# The density, formation energy and mean nearest-neighbour distance of crystals that contain tin

This table gives calculated values of the density, formation energy and mean nearest-neighbour distance for 10 crystals that contain tin. The calculations were carried out with PBE in the unnamed code.

```
crystal     structure  density (g/cm³)  formation energy (eV/atom)  mean nearest-neighbour distance (Å)
Ge3SnO8          P2/m              6.2                       -1.55                                1.936
Mn3SnC           R-3m              8.1                       -0.08                                2.115
Sn2Pb2N3F3       Pmmm              8.2                       -0.51                                2.280
Si4Ge3Sn        P-43m              4.0                        0.08                                2.464
CoCu5Sn2         Pmm2              9.0                        0.06                                2.606
VSn2             Fddd              7.8                       -0.05                                2.797
Pt5SnPb        P4/mmm             16.6                       -0.19                                2.832
Sn2SeS           Imma              5.5                       -0.42                                2.956
GeSnTe2          C2/m              6.1                       -0.16                                3.046
Sn3Te2S         P-3m1              5.9                       -0.31                                3.076
```

Knowing the mean nearest-neighbour distance of a crystal in this table does not allow a reliable guess at its formation energy. The highest formation energy in the table belongs to Si4Ge3Sn (0.08 eV/atom), while Ge3SnO8 has the lowest (-1.55 eV/atom).